## Table of bulk modulus and longitudinal speed of sound for crystals that contain lithium

Listed here are 14 crystals that contain lithium with their bulk modulus and longitudinal speed of sound, calculated at the PET-OMAD-S level using UPET. The mean atomic mass is fixed by the formula of each crystal and is therefore not a calculated result.

```
crystal,bulk modulus (GPa),mean atomic mass (u),longitudinal speed of sound (km/s)
LiRhO2 (R-3m),121.3,35.46,5.42
LiCu2Si (Heusler),108.3,40.53,5.46
LiAl2Pd (Heusler),102.7,41.83,5.70
LiSc3Pd4 (Im-3m),102.2,70.94,4.43
LiMg2Pt (Heusler),71.7,62.66,4.27
LiYInP2 (Pmmm),64.7,54.52,4.65
LiCu2AgTe2 (P-3m1),59.1,82.85,3.25
NaLiSc2Te4 (P4/mmm),49.9,78.78,4.13
Li2TiCu2S4 (Cm),49.8,35.23,4.94
LiHg (CsCl type),37.8,103.77,2.45
Li2YSbTe3Se (Pm),34.6,85.79,3.34
Li2MgBi (P4/mmm),30.8,61.79,3.69
NaLi3Te2 (Pn-3m),27.2,49.84,3.51
K4Li4Te3S (I4mm),19.3,49.92,3.48
```

A higher longitudinal speed of sound usually goes together with a higher bulk modulus in this table. Compared with LiCu2AgTe2, Li2MgBi has a higher longitudinal speed of sound, 3.69 km/s against 3.25 km/s. Its bulk modulus, however, is lower: 30.8 GPa for Li2MgBi and 59.1 GPa for LiCu2AgTe2.

Another case I found runs against the trend as well. For Li2TiCu2S4 the longitudinal speed of sound is 4.94 km/s and for LiMg2Pt it is 4.27 km/s, so Li2TiCu2S4 has the higher longitudinal speed of sound. Even so, the bulk modulus of Li2TiCu2S4, 49.8 GPa, is lower than that of LiMg2Pt, 71.7 GPa. The bulk modulus is highest for LiRhO2 and lowest for K4Li4Te3S, with values of 121.3 GPa and 19.3 GPa.